For this exercise we calculated the lattice parameter a and formation energy of 12 crystals of space group P4/mcc that contain phosphorus with PBE, using VASP 6.6.1, and collected the results in the table. Mind that the mean atomic mass was not calculated in the same sense as the other columns: it is fixed by the chemical formula.

| crystal | a (Å) | formation energy (eV/atom) | mean atomic mass (u) |
|---|---|---|---|
| Mn4CoP | 5.35 | -0.068 | 52 |
| Cr4NiP | 5.46 | -0.069 | 50 |
| CoW4P | 5.88 | -0.114 | 138 |
| NiMo4P | 5.84 | -0.191 | 79 |
| Ta4MnP | 6.16 | -0.352 | 135 |
| Nb4NiP | 6.16 | -0.452 | 77 |
| Ta4NiP | 6.16 | -0.465 | 136 |
| Ta4CoP | 6.15 | -0.474 | 136 |
| Zr4MnP | 6.45 | -0.510 | 75 |
| Hf4CoP | 6.35 | -0.629 | 134 |
| Zr4CoP | 6.41 | -0.639 | 76 |
| Hf4NiP | 6.41 | -0.651 | 134 |

The lattice parameter a ranges from 5.35 Å for Mn4CoP to 6.45 Å for Zr4MnP. In most cases, the crystal with the larger lattice parameter a has the lower formation energy. The tendency does not hold for Ta4MnP and Ta4CoP. The lattice parameter a of Ta4MnP is larger, 6.16 Å against 6.15 Å, but its formation energy, -0.352 eV/atom, is higher than that of Ta4CoP, -0.474 eV/atom.